We calculated the band gaps of 11 crystals that contain germanium with PBE0@PBE, using GPAW, and collected the results in this table. These calculations start from structures that were relaxed with PBEsol beforehand. Unlike the other columns, the mean atomic mass is simply worked out from each formula.

| crystal | mean atomic mass (u) | band gap (eV) |
|---|---|---|
| Li8GeO6 (P6_3cm) | 14.9 | 6.18 |
| Si5Ge (I-4m2) | 35.5 | 1.68 |
| SiGeSn2O8 (Pmmm) | 38.8 | 3.63 |
| Ge2SnO6 (C222) | 40.0 | 5.13 |
| GeC (P6_3mc) | 42.3 | 3.61 |
| HfGe3O8 (Immm) | 43.7 | 4.12 |
| Si9Ge7 (Pm) | 47.6 | 1.60 |
| SiGe (P6_3/mmc) | 50.4 | 1.60 |
| In2GeSnO6 (R3) | 51.7 | 2.94 |
| Ge5PbC6 (P3m1) | 53.5 | 2.41 |
| Si7Ge8Sn (P-4m2) | 56.0 | 1.42 |

The band gap ranges from 1.42 eV for Si7Ge8Sn up to 6.18 eV for Li8GeO6. The band gap and the mean atomic mass mostly move in opposite directions, so a larger band gap usually means a lower mean atomic mass. Not every pair fits. The band gap of HfGe3O8 is larger than that of Si5Ge (4.12 eV against 1.68 eV), and still the mean atomic mass of HfGe3O8 is higher (43.7 u against 35.5 u). Ge5PbC6 and Si9Ge7 also go against the trend. Ge5PbC6 has the larger band gap (2.41 eV against 1.60 eV), yet its mean atomic mass is higher (53.5 u against 47.6 u). On average, the band gap is 4.40 eV for the 5 crystals that contain oxygen and 2.05 eV for the rest.